Calculated maximum zone-centre phonon frequency without LO shift, minimum optical phonon frequency and lattice parameter a of crystals of the CdI2 type

The table below gives maximum zone-centre phonon frequency without LO shift, minimum optical phonon frequency and lattice parameter a for 6 crystals of the CdI2 type. All values were obtained from HISS calculations carried out in the unnamed plane-wave code.

| crystal | max. phonon at Γ, no LO shift (cm⁻¹) | min. optical phonon at Γ (cm⁻¹) | a (Å) |
|---|---|---|---|
| BaSi2 | 427 | 141 | 4.0304 |
| Cu2Ir | 240 | 90 | 2.6290 |
| Cu2Rh | 237 | 97 | 2.6220 |
| BaGe2 | 230 | 103 | 4.2024 |
| Cu2Ru | 224 | 102 | 2.5751 |
| BaPb2 | 112 | 76 | 4.8730 |

Sorting the crystals by lattice parameter a does not bring any clear order into their maximum zone-centre phonon frequencies without LO shift. Among these crystals, BaPb2 has the largest lattice parameter a, 4.8730 Å, and Cu2Ru the smallest, 2.5751 Å. The 3 crystals that contain copper have a mean lattice parameter a of 2.6087 Å, the others one of 4.3686 Å.